**Crystals that contain nitrogen compared by transverse speed of sound, maximum zone-centre phonon frequency without LO shift, Poisson's ratio and bulk modulus**

Each row gives one of 14 crystals that contain nitrogen. The columns hold the transverse speed of sound, maximum zone-centre phonon frequency without LO shift, Poisson's ratio and bulk modulus, as calculated with PBEsol in the unnamed plane-wave code.

| crystal | structure | transverse speed of sound (km/s) | max. phonon at Γ, no LO shift (cm⁻¹) | Poisson's ratio | bulk modulus (GPa) |
|---|---|---|---|---|---|
| YScInN3 | P3m1 | 4.1 | 587 | 0.2604 | 184.88 |
| Zr3Ge3N8 | Imm2 | 3.4 | 854 | 0.3368 | 182.43 |
| ZrHfTi2N2 | Cmmm | 3.7 | 606 | 0.2711 | 205.64 |
| HfTi2NbN4 | P4/mmm | 4.6 | 645 | 0.2435 | 295.97 |
| V2InN | P6_3/mmc | 3.5 | 629 | 0.2730 | 172.17 |
| Ta5V3N8 | Amm2 | 4.2 | 724 | 0.2403 | 353.84 |
| Ga2In3N5 | Imm2 | 3.2 | 643 | 0.3043 | 153.25 |
| TiNb2N3 | P-6m2 | 5.2 | 633 | 0.2371 | 314.49 |
| TaRuN | P4/nmm | 3.5 | 583 | 0.2743 | 320.45 |
| ZrHf2TaN4 | I-4m2 | 3.6 | 572 | 0.2680 | 297.86 |
| WMoN2 | Pmc2_1 | 4.3 | 656 | 0.2443 | 379.62 |
| HfTiMo2N4 | P2/m | 4.7 | 641 | 0.2322 | 323.07 |
| Ga6AsPN4 | P3m1 | 3.4 | 636 | 0.2744 | 124.10 |
| YSc5N6 | C2/m | 5.7 | 645 | 0.1972 | 202.48 |

Zr3Ge3N8 has the highest Poisson's ratio in the table, at 0.3368. YSc5N6 has the lowest, at 0.1972. A higher transverse speed of sound usually goes with a lower Poisson's ratio here. This is a tendency, not a strict rule. Compare Zr3Ge3N8 with Ga2In3N5. The transverse speed of sound of Zr3Ge3N8 is higher, at 3.4 km/s versus 3.2 km/s. Its Poisson's ratio, at 0.3368 versus 0.3043, is higher all the same.